# Computed density of states near the Fermi level, density and mean nearest-neighbour distance for crystals of space group Cmmm

We calculated the density of states near the Fermi level, density and mean nearest-neighbour distance of 10 crystals of space group Cmmm using r2SCAN as implemented in VASP. The table below collects the values. Unlike the other columns, the mean atomic mass required no calculation beyond the formula.

```
crystal,DOS within 0.2 eV of the Fermi level (states/eV per atom),density (g/cm³),mean nearest-neighbour distance (Å),mean atomic mass (u)
Hf4CN3,0.2,13.60,2.2598,96.0
TiWSi4,0.3,6.96,2.6187,57.3
Pt2PbO3,0.4,11.57,2.1388,107.6
In3Ni2Cu,0.4,8.34,2.6173,87.6
HfSi,0.4,9.82,2.7018,103.3
ZrHfCo4Si4,0.4,7.80,2.3508,61.8
Al2W,0.6,8.79,2.6433,79.3
VW,0.9,13.30,2.6342,117.4
MnIr,0.9,14.27,2.5936,123.6
YCoIr4,1.2,15.51,2.5813,152.8
```

The mean atomic mass and the density tended to go up together in this table. One exception was Pt2PbO3 compared with Hf4CN3. Its mean atomic mass was higher, at 107.6 u versus 96.0 u, but its density, at 11.57 g/cm³, was lower than the 13.60 g/cm³ of Hf4CN3. Pt2PbO3 was less dense than Hf4CN3 even though its atoms were heavier. The reason was space: each atom took up 15.44 Å³, against 11.72 Å³ in Hf4CN3. Since density is the mean atomic mass divided by the volume per atom, the extra room more than offset the extra mass.